Crystals of space group I4/m: minimum direct gaps

The table holds 6 crystals of space group I4/m. It lists their minimum direct gaps. FLEUR was used to compute these with PBE. A separate relaxation with PBEsol gave the crystal structures. The mean atomic mass does not come from the calculations. The formula fixes it.

| crystal | minimum direct gap (eV) | mean atomic mass (u) |
|---|---|---|
| Pb5TeS4 | 0.269 | 129.2 |
| Sc4AlN5 | 1.142 | 27.7 |
| Sc4GaN5 | 1.387 | 32.0 |
| Sc4InN5 | 1.502 | 36.5 |
| Lu2AlBiO6 | 2.057 | 68.2 |
| ZrTiPb2O6 | 2.262 | 64.9 |

Of all crystals here, ZrTiPb2O6 has the largest minimum direct gap. Its value is 2.262 eV. The smallest minimum direct gap is that of Pb5TeS4, at 0.269 eV. Knowing the mean atomic mass does not help to predict the minimum direct gap for these crystals.